The table below collects the band gap and mean nearest-neighbour distance for 14 single layers, computed with PBEsol in the unnamed plane-wave code.

```
crystal     band gap (eV)  mean nearest-neighbour distance (Å)
WO2                 1.431                                 2.03
PdPtBr2Cl2          1.264                                 2.33
ReW2MoS8            0.000                                 2.39
TiPtTeSeS2          0.000                                 2.42
IrBr3               1.797                                 2.48
TaRhSe4             0.000                                 2.49
TiTeS               0.000                                 2.51
SiSnTe3S            0.000                                 2.56
ZrPtTeSe3           0.000                                 2.57
GaSb3Te5Se          0.197                                 2.82
Sc3SbTe6            0.731                                 2.85
MgCdI4              2.311                                 2.93
ThTe2I2             1.404                                 2.98
InBiTe3             0.495                                 2.99
```

If we look down the mean nearest-neighbour distance column, InBiTe3 has the largest mean nearest-neighbour distance, 2.99 Å, while WO2 has the smallest mean nearest-neighbour distance, 2.03 Å. Knowing the band gap of one of these crystals wouldn't let us guess its mean nearest-neighbour distance with any confidence.